This table gathers calculated elastic constant C13, minimum optical phonon frequency and elastic constant C12 for 10 crystals of space group R3m that contain sulfur. The calculations were done in LAMMPS with Stillinger-Weber.

```
crystal,C13 (GPa),min. optical phonon at Γ (cm⁻¹),C12 (GPa)
Cd5Se4S,30,42.4,33
ZnCd3SeS3,36,119.8,41
Cd5Hg2S7,36,32.1,39
Cd3Hg2SeS4,37,38.5,39
Cd3Hg4Se3S4,38,24.6,41
Hg2SeS,42,50.0,46
Zn2Hg3Se2S3,49,33.9,52
Zn5Cd2SeS6,56,32.8,58
Zn3HgSeS3,60,97.6,67
Zn4HgSeS4,61,39.1,62
```

The highest minimum optical phonon frequency belongs to ZnCd3SeS3 (119.8 cm⁻¹). The lowest minimum optical phonon frequency belongs to Cd3Hg4Se3S4 (24.6 cm⁻¹). Knowing the minimum optical phonon frequency of a crystal here tells us little about its elastic constant C12. Cd3Hg2SeS4 (38.5 cm⁻¹) and Zn4HgSeS4 (39.1 cm⁻¹) match closely in minimum optical phonon frequency. In elastic constant C12 they are clearly apart, with 39 GPa and 62 GPa. The 5 crystals that contain zinc have a mean minimum optical phonon frequency of 64.6 cm⁻¹, the others one of 37.5 cm⁻¹. These calculations say nothing about whether every crystal here can be synthesised. Some of them are known only from calculations.